The table lists the formation energy and lattice parameter a of 6 crystals of space group P6/mmm that contain rhodium, all calculated with PBEsol in VASP.

```
crystal,formation energy (eV/atom),a (Å)
RhPb,-0.075,5.66
YNi3Rh2,-0.273,4.93
RhSn,-0.482,5.55
LaRh5,-0.262,5.22
YRh5,-0.264,5.15
LaRh3B2,-0.700,5.44
```

No clear connection between the lattice parameter a and the formation energy appears among these crystals.